**Results for point defects in crystals that contain copper: maximum shift of a host atom and outward shift of the neighbours**

The table lists the maximum shift of a host atom and outward shift of the neighbours of 9 point defects in crystals that contain copper, calculated with PET-OMat-S in UPET 0.3.1.

```
crystal,crystal structure,defect,max. shift of a host atom (Å),mean outward shift of neighbours (Å)
InCuO2,R-3m,"In-on-Cu antisite, cell of 28 atoms",0.17,0.147
Al2Cu,Cmmm,"Al-on-Cu antisite, cell of 36 atoms",0.17,0.047
NbCuPd6,P4/mmm,"Pd-on-Cu antisite, cell of 32 atoms",0.02,0.021
Al3CuIrMo3,P3m1,"Ir-on-Cu antisite, cell of 32 atoms",0.12,-0.005
AlCu,R-3m,"Cu-on-Al antisite, cell of 32 atoms",0.06,-0.022
Al7Cu,C2/m,"Al vacancy (site 2 of 4), cell of 31 atoms",0.14,-0.043
CuPt,R-3m,"Pt vacancy, cell of 31 atoms",0.06,-0.050
CuAu7,Fm-3m,"Au vacancy (next to 12 Au), cell of 31 atoms",0.06,-0.062
Cu2O,Pn-3m,"O vacancy, cell of 23 atoms",0.32,-0.320
```

Sorting by maximum shift of a host atom leaves the outward shift of the neighbours without a recognizable pattern. The In-on-Cu antisite in InCuO2 marks the upper end of the outward shift of the neighbours range with 0.147 Å, and the O vacancy in Cu2O the lower end with −0.320 Å.